# Computed band gap and ionisation energy of films with (10-10) faces that contain arsenic

For 12 films with (10-10) faces that contain arsenic, the band gap and ionisation energy were computed at the PBE level with VASP. The values are given in the table.

```
crystal               crystal structure                    film  band gap (eV)  ionisation energy (eV)
Ga5InAs3P3(10-10)                  P31m                   6.0 Å          0.990                     5.5
In6Sb3AsP2(10-10)                  P31m                  13.4 Å          0.444                     4.7
GaAs(10-10)                    wurtzite                   7.0 Å          1.072                     5.0
InAs(10-10)                    wurtzite                   7.5 Å          0.789                     4.9
TiTl2As2S6(10-10)                   P-3                  17.2 Å          1.099                     5.4
In2SbAs(10-10)                        –  8 Å, Sb at the surface          0.275                     4.3
Al5GaAs6(10-10)                    P31m                  12.1 Å          1.334                     5.3
B6As2PN3(10-10)                    P31m                  13.4 Å          0.276                     4.2
Ga6Sb3AsP2(10-10)                  P31m                  12.5 Å          0.576                     4.6
In2AsP(10-10)                         –   8 Å, P at the surface          0.982                     5.3
Al3Ga3Sb3As2P(10-10)               P31m                  12.5 Å          0.644                     4.7
AlAs(10-10)                    wurtzite                   7.0 Å          1.619                     5.4
```

The ionisation energy tended to rise with the band gap. One deviation concerned Al5GaAs6(10-10) and Ga5InAs3P3(10-10). Although Al5GaAs6(10-10) had the larger band gap, with 1.334 eV against 0.990 eV, its ionisation energy (5.3 eV) was lower than that of Ga5InAs3P3(10-10) (5.5 eV). The highest ionisation energy in the table was found for Ga5InAs3P3(10-10), at 5.5 eV, and the lowest for B6As2PN3(10-10), at 4.2 eV.